The mean nearest-neighbour distance and surface energy given here for 10 films with (110) faces that contain selenium were obtained by calculation, using PET-OMAD-S as implemented in UPET.

```
crystal         crystal structure    film  mean nearest-neighbour distance (Å)  surface energy (J/m²)
BeSe(110)             zinc blende   5.4 Å                                 2.17                    0.7
GaCuSe2(110)                I-42d   7.9 Å                                 2.35                    0.4
AlGeAsSe(110)              P4/mmm  10.9 Å                                 2.58                    0.3
HgSe(110)             zinc blende   8.7 Å                                 2.58                    0.2
CdSe(110)               rock salt  12.0 Å                                 2.70                    0.6
Sb4Te3Se3(110)                P-1  14.0 Å                                 2.76                    0.3
Rb2Se3(110)                Cmc2_1  18.7 Å                                 2.79                    0.2
SrMgSe2(110)               P4/mmm   8.9 Å                                 2.80                    0.3
Pb2SeS(110)                  P4mm  15.3 Å                                 2.85                    0.2
LaSe(110)               rock salt  12.8 Å                                 2.97                    0.7
```

The largest mean nearest-neighbour distance in the table belongs to LaSe(110), at 2.97 Å. The smallest belongs to BeSe(110), at 2.17 Å. The surface energy does not follow the mean nearest-neighbour distance in any clear way here.